The table lists the defect formation energy, outward shift of the neighbours and maximum shift of a host atom of 9 point defects in crystals that contain zinc, calculated with PET-MAD-S 1.6 in UPET 0.3.1.

```
crystal      crystal structure                                                                      defect  defect formation energy (eV)  mean outward shift of neighbours (Å)  max. shift of a host atom (Å)
ZnHg2Te3                    C2  Hg-on-Zn antisite, −2% biaxial strain in the (100) plane, cell of 24 atoms                         0.609                                 0.132                          0.201
Zn2TeSe                  P-4m2                                         Te-on-Se antisite, cell of 32 atoms                         0.525                                 0.130                          0.131
ZrZnNi4                  F-43m                                         Zr-on-Zn antisite, cell of 24 atoms                        -0.101                                 0.022                          0.115
KLaZnH6                   P3m1                                                 K vacancy, cell of 53 atoms                         1.553                                -0.004                          0.113
ZrZn2              cubic Laves                                                Zn vacancy, cell of 23 atoms                         2.171                                -0.061                          0.064
Ca3Zn2Cu2P4              P-3m1                                   P vacancy (3-fold site), cell of 32 atoms                         4.136                                -0.063                          0.063
Mg2ZnAg                Heusler                                         Zn-on-Mg antisite, cell of 32 atoms                         0.397                                -0.067                          0.080
MgZn5Te3S3                  Pm                           Zn-on-Te antisite (site 1 of 3), cell of 24 atoms                         3.351                                -0.118                          0.204
ZnGeSb2                  I-42d                                                Zn vacancy, cell of 31 atoms                         1.451                                -0.264                          0.272
```

The maximum shift of a host atom ranges from 0.063 Å for the P vacancy in Ca3Zn2Cu2P4 to 0.272 Å for the Zn vacancy in ZnGeSb2. The defect formation energy does not follow the maximum shift of a host atom in any clear way here. The Hg-on-Zn antisite in ZnHg2Te3 (0.201 Å) and the Zn-on-Te antisite in MgZn5Te3S3 (0.204 Å) nearly match in maximum shift of a host atom. In defect formation energy they differ clearly, 0.609 eV against 3.351 eV.

Only neutral defects are considered, and atoms are exchanged with the pure elements in computing their energies.